Computed density of states near the Fermi level, mean nearest-neighbour distance, surface energy and maximum atomic spin moment across films with (10-10) faces

Below are 7 films with (10-10) faces with their density of states near the Fermi level, mean nearest-neighbour distance, surface energy and maximum atomic spin moment. Each value was computed in the unnamed code at the PBEsol level.

| crystal | crystal structure | film | DOS within 0.2 eV of the Fermi level (states/eV per atom) | mean nearest-neighbour distance (Å) | surface energy (J/m²) | max. spin moment of an atom (μB) |
|---|---|---|---|---|---|---|
| FeNi(10-10) | R-3m | 5.7 Å | 1.1 | 2.4126 | 2.697 | 2.814 |
| TiCrSb2(10-10) | P-3m1 | 7.0 Å | 0.7 | 2.6968 | 1.264 | 2.785 |
| HfMnGe(10-10) | P-62m | 22.6 Å | 0.9 | 2.5470 | 2.448 | 2.756 |
| FeCo8Ni3(10-10) | P-31m | 7.4 Å | 1.2 | 2.3645 | 2.893 | 2.466 |
| Cr2GaC(10-10) | P6_3/mmc | 9.8 Å | 0.8 | 2.0924 | 2.858 | 1.882 |
| Ni(10-10) | hcp | 4.2 Å | 2.0 | 2.3850 | 2.356 | 0.778 |
| K2RhF6(10-10) | P-3m1 | 14.8 Å | 0.8 | 2.1071 | 0.203 | 0.535 |

The mean nearest-neighbour distance spans from 2.0924 Å for Cr2GaC(10-10) to 2.6968 Å for TiCrSb2(10-10). In most cases, where the mean nearest-neighbour distance is larger, the maximum atomic spin moment is larger. Compare TiCrSb2(10-10) and FeNi(10-10). TiCrSb2(10-10) has the larger mean nearest-neighbour distance, 2.6968 Å against 2.4126 Å. Its maximum atomic spin moment, 2.785 μB, is still smaller than the 2.814 μB of FeNi(10-10). FeCo8Ni3(10-10) and Ni(10-10) have nearly the same mean nearest-neighbour distance, 2.3645 Å and 2.3850 Å. Their maximum atomic spin moment differs clearly: 2.466 μB against 0.778 μB.